I ran PBEsol calculations in GPAW 26.7.0 for 14 crystals of three elements, and the table gives their mean nearest-neighbour distance and effective hole mass.

```
crystal   structure  mean nearest-neighbour distance (Å)  hole mass (mₑ)
In2CdTe4        I-4                                2.801           0.166
CaAl2S4      spinel                                2.478           1.761
AgGaS2        P-4m2                                2.362           0.244
RbClF2         R-3m                                2.116           2.688
HfZnO3          R3c                                2.006           2.697
Li2CdCl4     spinel                                2.486           1.353
LuYO3          Pnma                                2.182           0.960
BaInAs         P3m1                                2.959           0.245
SiSn3O8        C2/m                                1.905           1.467
LuTaO4        P-4m2                                2.073           1.404
MgGa2S4        Cccm                                2.366           0.602
Tl3GeF7      P4/mbm                                2.182           1.143
Zn4Te3Se      P-4m2                                2.564           0.194
Li3SbS3         R-3                                2.477           1.006
```

At the top of the effective hole mass range is HfZnO3 with 2.697 mₑ, and at the bottom is In2CdTe4 with 0.166 mₑ. Where the effective hole mass is larger, the mean nearest-neighbour distance is mostly smaller. CaAl2S4 does not follow this: its effective hole mass is larger than that of LuYO3 (1.761 mₑ against 0.960 mₑ), yet its mean nearest-neighbour distance is larger (2.478 Å against 2.182 Å).